# Calculated density, maximum zone-centre phonon frequency without LO shift and minimum optical phonon frequency for crystals of three elements

This entry holds the density, maximum zone-centre phonon frequency without LO shift and minimum optical phonon frequency of 12 crystals of three elements, as calculated with PET-OMat-S in UPET.

```
crystal         structure  density (g/cm³)  max. phonon at Γ, no LO shift (cm⁻¹)  min. optical phonon at Γ (cm⁻¹)
VAlO3    cubic perovskite              4.3                                   843                           -275.0
Si4PbC5              P3m1              5.3                                   900                             71.0
MoSO         half-Heusler              5.5                                   391                            305.7
TiMoH                  Cm              7.0                                  1770                            178.2
YGa3N4               P3m1              5.5                                   690                             62.6
ZrTiGe2            Pmn2_1              6.7                                   271                            100.9
B6Sb5P               P3m1              5.7                                   724                             58.8
Mn2PdPt            P4/mmm             11.3                                   231                            108.1
PdRuGe             P4/nmm             10.0                                   269                             54.6
TiNbCo6            P4/mmm              8.7                                   270                            156.7
ZrVMo2               P2/m              8.4                                   257                            132.8
Cu2AgSb             P-6m2              8.1                                   226                             83.9
```

There is a tendency for the density to go down as the maximum zone-centre phonon frequency without LO shift goes up, with some exceptions. TiMoH and MoSO go against this tendency. TiMoH has the higher maximum zone-centre phonon frequency without LO shift (1770 cm⁻¹ against 391 cm⁻¹), yet its density is higher (7.0 g/cm³ against 5.5 g/cm³). When the table shows a phonon frequency below zero, it should be read as imaginary. That points to a structure that is not stable as it stands in this form.